Calculations with PBEsol in the unnamed code gave the lattice parameter a and Fermi velocity of 13 crystals with the antifluorite structure, which are listed in the table. No calculation was needed for the mean atomic mass, which followed from the formula.

| crystal | a (Å) | mean atomic mass (u) | mean Fermi velocity (×10⁵ m/s) |
|---|---|---|---|
| Co2P | 5.0952 | 49.6 | 4.983 |
| Zn2Si | 5.8154 | 52.9 | 10.057 |
| V2Ni | 5.5137 | 53.5 | 2.450 |
| Rh2P | 5.4828 | 78.9 | 8.941 |
| Al2Pt | 5.8968 | 83.0 | 9.924 |
| Cu2Au | 5.8070 | 108.0 | 8.749 |
| Zn2Au | 5.9897 | 109.2 | 11.457 |
| Ag2Sn | 6.4024 | 111.5 | 11.454 |
| Ag2Au | 6.2491 | 137.6 | 10.842 |
| Hg2C | 5.9338 | 137.7 | 4.620 |
| Ir2P | 5.5330 | 138.5 | 9.885 |
| In2Pt | 6.3739 | 141.6 | 11.423 |
| Ir2Sb | 6.0006 | 168.7 | 9.923 |

The lattice parameter a mostly rose with the Fermi velocity across the table. Against this, Ir2P had a higher Fermi velocity than Hg2C (9.885 ×10⁵ m/s and 4.620 ×10⁵ m/s), while its lattice parameter a was smaller (5.5330 Å and 5.9338 Å). The comparison of Co2P with V2Ni also went against the tendency: with the higher Fermi velocity of the two (4.983 ×10⁵ m/s against 2.450 ×10⁵ m/s), Co2P still had the smaller lattice parameter a (5.0952 Å against 5.5137 Å). Zn2Au had the highest Fermi velocity, at 11.457 ×10⁵ m/s, and V2Ni the lowest, at 2.450 ×10⁵ m/s. Down one group of the periodic table, the Fermi velocity rose steadily: Co2P 4.983 ×10⁵ m/s, Rh2P 8.941 ×10⁵ m/s, Ir2P 9.885 ×10⁵ m/s.